Set out below are the bulk modulus, volume per atom and band gap of 6 crystals that contain potassium. Every value was calculated with VASP 6.6.1, using r2SCAN.

| crystal | structure | bulk modulus (GPa) | volume per atom (Å³) | band gap (eV) |
|---|---|---|---|---|
| KTaO3 | cubic perovskite | 210.39 | 12.76 | 2.583 |
| KCoF3 | cubic perovskite | 93.98 | 13.13 | 0.000 |
| KAs2 | cubic Laves | 47.20 | 23.87 | 0.000 |
| K5Sr2P3 | I4/mmm | 22.12 | 33.59 | 0.878 |
| K2GeSnSb2 | P3m1 | 25.97 | 34.53 | 0.299 |
| K2ReI6 | Fm-3m | 12.35 | 40.90 | 1.254 |

Of the crystals in the table, K2ReI6 has the largest volume per atom, at 40.90 Å³, and KTaO3 the smallest, at 12.76 Å³. In most cases, the crystal with the larger volume per atom of a given pair is the one with the lower bulk modulus. The tendency does not hold for K2GeSnSb2 and K5Sr2P3. Although the volume per atom of K2GeSnSb2 is larger (34.53 Å³ as against 33.59 Å³), its bulk modulus of 25.97 GPa is higher than the 22.12 GPa of K5Sr2P3.